# Calculated volume per atom and density of crystals that contain tin

The table lists the volume per atom and density of 17 crystals that contain tin, calculated with PBE+D3(BJ) in VASP 6.6.1. The values of mean atomic mass were taken from the formulas and were not part of the computed results.

| crystal | volume per atom (Å³) | density (g/cm³) | mean atomic mass (u) |
|---|---|---|---|
| MoSnTe2Se2 (P-6m2) | 24.0 | 7.243 | 104.6 |
| SnAs (rock salt) | 23.5 | 6.836 | 96.8 |
| TaSnSe2S2 (P3m1) | 21.5 | 6.712 | 87.0 |
| WSnSeS3 (P3m1) | 20.1 | 6.567 | 79.6 |
| ZrTiSn2Te8 (P2/m) | 29.6 | 6.543 | 116.4 |
| CdSn5O6 (Pmm2) | 17.1 | 6.481 | 66.8 |
| SnTeS (P-6m2) | 25.3 | 6.100 | 92.8 |
| TaSn2Se2S4 (P-3m1) | 22.2 | 5.855 | 78.3 |
| HfSn3Se5S3 (Pm) | 24.3 | 5.837 | 85.5 |
| ZrTiSn2Se8 (P2/m) | 24.3 | 5.743 | 84.0 |
| GeSn4Se5S5 (P3m1) | 23.3 | 5.237 | 73.5 |
| SnI2 (CdI2 type) | 40.2 | 5.131 | 124.2 |
| TiSn3Se3S5 (Pm) | 22.6 | 4.910 | 66.8 |
| Sn4SeS7 (Cm) | 22.9 | 4.696 | 64.9 |
| MgSnO2 (P2_1/m) | 15.7 | 4.625 | 43.8 |
| Ti2MoSnS8 (P3m1) | 18.9 | 4.155 | 47.2 |
| TiSnS4 (P-3m1) | 20.4 | 3.995 | 49.1 |

The mean atomic mass tended to be higher where the volume per atom was larger, with some exceptions. Compared with WSnSeS3, Sn4SeS7 had a larger volume per atom (22.9 Å³ against 20.1 Å³) but a lower mean atomic mass (64.9 u against 79.6 u), contrary to the trend. Another exception concerned GeSn4Se5S5 and TaSnSe2S2. The volume per atom of GeSn4Se5S5, 23.3 Å³, was larger than the 21.5 Å³ of TaSnSe2S2, whereas its mean atomic mass, 73.5 u, was lower than the 87.0 u found for TaSnSe2S2.